## Calculated formation energy and lattice parameter a of crystals of space group P3m1 that contain sulfur

The following table summarises formation energy and lattice parameter a for 9 crystals of space group P3m1 that contain sulfur. The values were computed in VASP 6.6.1 at the PBE+D3(BJ) level.

| crystal | formation energy (eV/atom) | a (Å) |
|---|---|---|
| Ga8Te4SeS3 | −0.4321 | 3.872 |
| TiWMo2S8 | −1.0465 | 3.182 |
| HfGeSeS3 | −0.9007 | 3.535 |
| Ga2Cu2Se3S | −0.1765 | 3.935 |
| ZnIn2Ag2S5 | −0.3331 | 3.962 |
| TaMo3Se4S4 | −0.8582 | 3.250 |
| ZrHfTi2S8 | −1.5167 | 3.501 |
| TiWTe2S2 | −0.6928 | 3.379 |
| TaMoTe2S2 | −0.6437 | 3.394 |

The formation energy and the lattice parameter a tend to rise together, with a higher formation energy usually accompanied by a larger lattice parameter a. The tendency does not hold for TaMo3Se4S4 compared with ZrHfTi2S8. With formation energy values of −0.8582 eV/atom and −1.5167 eV/atom, their lattice parameters a are 3.250 Å and 3.501 Å, so the lattice parameter a of TaMo3Se4S4 is smaller. Likewise, the tendency is not followed by TiWTe2S2 and HfGeSeS3. A higher formation energy is found for TiWTe2S2 than for HfGeSeS3 (−0.6928 eV/atom and −0.9007 eV/atom, respectively), while the lattice parameter a of TiWTe2S2, at 3.379 Å, is smaller than that of HfGeSeS3, at 3.535 Å. Values of the lattice parameter a range from 3.182 Å for TiWMo2S8 to 3.962 Å for ZnIn2Ag2S5. The 3 crystals that contain molybdenum have a mean lattice parameter a of 3.275 Å, the others one of 3.697 Å. These results do not show that every crystal listed can be made. Some of them exist only on paper.